The volume per atom, minimum direct gap and effective electron mass of 6 crystals of space group Cm appear in the table that follows. They come from calculations with PBE, carried out in CP2K. Unlike the other columns, the mean atomic mass needs no calculation beyond the formula itself.

| crystal | volume per atom (Å³) | mean atomic mass (u) | minimum direct gap (eV) | electron mass (mₑ) |
|---|---|---|---|---|
| Zn2Pb3Se2S3 | 28.214 | 100.65 | 1.30 | 0.465 |
| MgZnSe2 | 25.656 | 61.91 | 1.58 | 0.131 |
| LiPSe2 | 20.822 | 48.96 | 0.30 | 0.058 |
| ZrTa2CdO8 | 13.346 | 57.79 | 3.35 | 1.183 |
| Nb2B2SO7 | 10.490 | 29.29 | 0.99 | 1.608 |
| B4PN3 | 7.403 | 14.53 | 2.15 | 0.436 |

As a general tendency, where the volume per atom is larger, the mean atomic mass is higher too. This does not hold for every pair. Although the volume per atom of LiPSe2 (20.822 Å³) is larger than that of ZrTa2CdO8 (13.346 Å³), the mean atomic mass of LiPSe2 is lower: 48.96 u against 57.79 u. Of all the crystals listed, Zn2Pb3Se2S3 has the largest volume per atom (28.214 Å³) and B4PN3 the smallest (7.403 Å³). Averaged over the 3 crystals that contain selenium, the volume per atom comes to 24.897 Å³, compared with 10.413 Å³ for the rest.

PBE usually gives volumes slightly larger than measured, and so densities slightly too low.